The table below lists the formation energy and lattice parameter a of 12 crystals of space group P-6m2 that contain sulfur, calculated with rVV10 in the unnamed code. The column for mean atomic mass requires no calculation of the kind described above. It is determined by the formula.

```
crystal    mean atomic mass (u)  formation energy (eV/atom)   a (Å)
HgPbS2                    118.0                      -0.171  4.2235
GaHgSeS                    95.3                      -0.229  4.1402
WSn3Se4S4                  82.0                      -0.179  3.6189
TaFeSe2S2                  76.5                      -0.666  3.3546
WSnS4                      71.8                      -0.449  3.4267
NbW2MoS8                   67.8                      -0.973  3.2530
NbFeSe2S2                  61.8                      -0.677  3.3638
CrReS4                     61.1                      -0.548  3.1256
MoSnS4                     57.1                      -0.490  3.4361
VFeSe2S2                   54.8                      -0.578  3.2628
NbMoS4                     52.8                      -1.053  3.2950
TiSnS4                     49.1                      -0.719  3.5326
```

In most cases, a crystal with a larger lattice parameter a also has a higher formation energy. TiSnS4 and CrReS4 run against this tendency. TiSnS4 has the larger lattice parameter a of the two (3.5326 Å against 3.1256 Å), yet its formation energy is lower (-0.719 eV/atom against -0.548 eV/atom). Another exception concerns NbFeSe2S2 and VFeSe2S2. Of the two, NbFeSe2S2 has the larger lattice parameter a, 3.3638 Å as opposed to 3.2628 Å. Its formation energy, however, is lower than that of VFeSe2S2, at -0.677 eV/atom against -0.578 eV/atom. NbW2MoS8 and VFeSe2S2 have nearly the same lattice parameter a (3.2530 Å and 3.2628 Å) but clearly different values of the formation energy (-0.973 eV/atom and -0.578 eV/atom). Along VFeSe2S2 3.2628 Å, NbFeSe2S2 3.3638 Å, TaFeSe2S2 3.3546 Å, where a single element moves down its group, the lattice parameter a rises at some steps and falls at others.